# Work function and density of states near the Fermi level of films with (010) faces

This section treats 11 films with (010) faces. The table gives their work function and density of states near the Fermi level, each computed with r2SCAN+rVV10 in VASP 6.6.1. The crystal structures used here come from an earlier relaxation with PBEsol.

```
crystal          crystal structure                    film  work function (eV)  DOS within 0.2 eV of the Fermi level (states/eV per atom)
ZrHf2Ti2N5(010)               Imm2                   6.6 Å                 2.3                                                      0.392
TiTaSi2(010)                     –  8 Å, Ta at the surface                 3.9                                                      0.646
VW2Si6(010)                   Immm                   7.8 Å                 4.5                                                      0.719
Cu3Pt(010)                    C2/m                   6.8 Å                 4.6                                                      0.367
Al6Ni5Cu(010)                 Cmmm                  12.2 Å                 4.8                                                      0.419
YPt(010)                      Pnma                   4.5 Å                 3.5                                                      0.561
VW2CN2(010)                   Amm2                   5.7 Å                 4.6                                                      0.578
NbAl(010)                     Cmmm                  12.9 Å                 4.2                                                      0.480
PdIrSi2(010)                Pmn2_1                  10.8 Å                 5.1                                                      0.517
TiNbMo2(010)                  Imm2                   8.8 Å                 4.6                                                      1.003
Ni2SiGe(010)                Pmc2_1                  16.9 Å                 4.4                                                      0.407
```

The density of states near the Fermi level does not follow the work function in any evident way here. TiNbMo2(010) shows the highest density of states near the Fermi level in the table (1.003 states/eV per atom), while Cu3Pt(010) shows the lowest (0.367 states/eV per atom).